Calculated volume per atom and Poisson's ratio of crystals that contain tantalum

The table lists volume per atom and Poisson's ratio for 16 crystals that contain tantalum, calculated with PBE in the unnamed code.

```
crystal       structure  volume per atom (Å³)  Poisson's ratio
TaV2        cubic Laves                  15.1            0.409
TaCuO3             Cmcm                  16.7            0.366
TaVW2              P2/m                  15.9            0.361
LiTaO3             Cmcm                  14.4            0.357
Sc2TaNbO8            C2                  11.3            0.339
LuScTaNbO8           P2                  12.3            0.332
Lu2TaNbO8            P2                  12.2            0.302
KTa2AgO6         P4/mmm                  12.9            0.302
TaNbCoRu5          Immm                  14.4            0.298
LuYTa2O8             P2                  12.5            0.258
Ta2NbC3           P-3m1                  11.2            0.228
ZrTaN2            P-3m1                  11.7            0.225
TaVC2            P4/mmm                  10.3            0.217
Ta2Nb3N5          P-6m2                  10.9            0.217
TaNb2N3              Cm                  10.9            0.202
K2TaBiO6         P4/mmm                  14.1            0.184
```

The Poisson's ratio is highest for TaV2 (0.409) and lowest for K2TaBiO6 (0.184). Sorting by Poisson's ratio roughly sorts by volume per atom as well, with larger volumes per atom mostly among crystals of higher Poisson's ratio. The tendency fails for Sc2TaNbO8 compared with K2TaBiO6. Its Poisson's ratio is higher (0.339 against 0.184), but its volume per atom is smaller (11.3 Å³ against 14.1 Å³). The 3 crystals that contain nitrogen have a mean Poisson's ratio of 0.215, the others one of 0.304.